Table of minimum direct gap, ionisation energy and electron affinity for films that contain gallium

For 15 films that contain gallium, the minimum direct gap, ionisation energy and electron affinity were calculated with AM05 using SIESTA. The results are given in the table below. All crystal structures had been relaxed with PBE before these calculations.

| crystal | crystal structure | film | minimum direct gap (eV) | ionisation energy (eV) | electron affinity (eV) |
|---|---|---|---|---|---|
| Ga3AlAs4(010) | Cm | 4.1 Å | 1.9 | 5.216 | 3.4 |
| Ga3B2SbAs4(11-20) | R3m | 3.9 Å | 1.4 | 5.128 | 3.8 |
| GaAgSe2(110) | I-42d | 8.6 Å | 1.4 | 5.630 | 4.2 |
| Al2Ga3Sb5(11-20) | R3m | 8.8 Å | 1.1 | 4.525 | 3.7 |
| Al2GaInN4(11-20) | P3m1 | 6.5 Å | 1.4 | 5.410 | 4.0 |
| AlGaSbAs(11-20) | R3m | 6.4 Å | 0.4 | 4.797 | 4.6 |
| Al2GaP3(11-20) | P3m1 | 7.8 Å | 1.5 | 5.409 | 4.1 |
| AlGa4As5(010) | Cm | 8.2 Å | 1.4 | 4.939 | 3.8 |
| Ga3SbAs2(010) | Imm2 | 18.8 Å | 0.4 | 4.488 | 4.1 |
| Al2GaAs2P(010) | Imm2 | 12.0 Å | 1.7 | 5.145 | 4.0 |
| Ga2InSbAs2(11-20) | P3m1 | 8.6 Å | 1.0 | 4.734 | 3.7 |
| GaInP2(11-20) | P3m1 | 8.1 Å | 1.8 | 5.254 | 3.5 |
| Ga5SbAs4(11-20) | R3m | 4.1 Å | 1.8 | 5.031 | 3.5 |
| Ga2S3(010) | Cc | 6.6 Å | 2.0 | 5.826 | 3.8 |
| AlGa2InAs4(11-20) | R3m | 6.2 Å | 0.7 | 4.976 | 4.6 |

In most cases, a higher ionisation energy was accompanied by a larger minimum direct gap. The trend was broken by GaAgSe2(110) and Ga5SbAs4(11-20): although the ionisation energy was higher for GaAgSe2(110) (5.630 eV) than for Ga5SbAs4(11-20) (5.031 eV), the minimum direct gap of GaAgSe2(110) was smaller, at 1.4 eV against 1.8 eV. A similar ionisation energy did not imply a similar minimum direct gap: AlGa4As5(010) (4.939 eV) and AlGa2InAs4(11-20) (4.976 eV) had values of minimum direct gap of 1.4 eV and 0.7 eV, respectively. The 6 crystals that contain antimony had a mean minimum direct gap of 1.0 eV, compared with 1.5 eV for the remainder.